The following 9 crystals of space group Cm that contain tin are shown with maximum zone-centre phonon frequency without LO shift and mean nearest-neighbour distance. The calculations used PET-OMat-S and were run in UPET.

| crystal | max. phonon at Γ, no LO shift (cm⁻¹) | mean nearest-neighbour distance (Å) |
|---|---|---|
| Ge4SnTe4S | 234.6 | 2.754 |
| SiSn3Pb2 | 292.0 | 2.753 |
| Ge2SnPb | 205.5 | 2.723 |
| SiGe3Sn2 | 357.1 | 2.528 |
| Si3Ge3Sn2 | 400.6 | 2.489 |
| GeSn6C | 509.9 | 2.478 |
| Si8GeSn3 | 440.8 | 2.441 |
| Si6GeSnC4 | 748.2 | 2.012 |
| Si2SnC3 | 855.5 | 1.936 |

In general, the larger the mean nearest-neighbour distance, the lower the maximum zone-centre phonon frequency without LO shift. This does not hold for Ge4SnTe4S and Ge2SnPb. Ge4SnTe4S has the larger mean nearest-neighbour distance of the two, 2.754 Å against 2.723 Å. Its maximum zone-centre phonon frequency without LO shift of 234.6 cm⁻¹ is higher than the 205.5 cm⁻¹ of Ge2SnPb. Crystals that contain carbon, 3 of them, have a mean maximum zone-centre phonon frequency without LO shift of 704.5 cm⁻¹. The remaining ones have a mean of 321.8 cm⁻¹. At 855.5 cm⁻¹, the maximum zone-centre phonon frequency without LO shift of Si2SnC3 is the highest here. The maximum zone-centre phonon frequency without LO shift of Ge2SnPb, 205.5 cm⁻¹, is the lowest.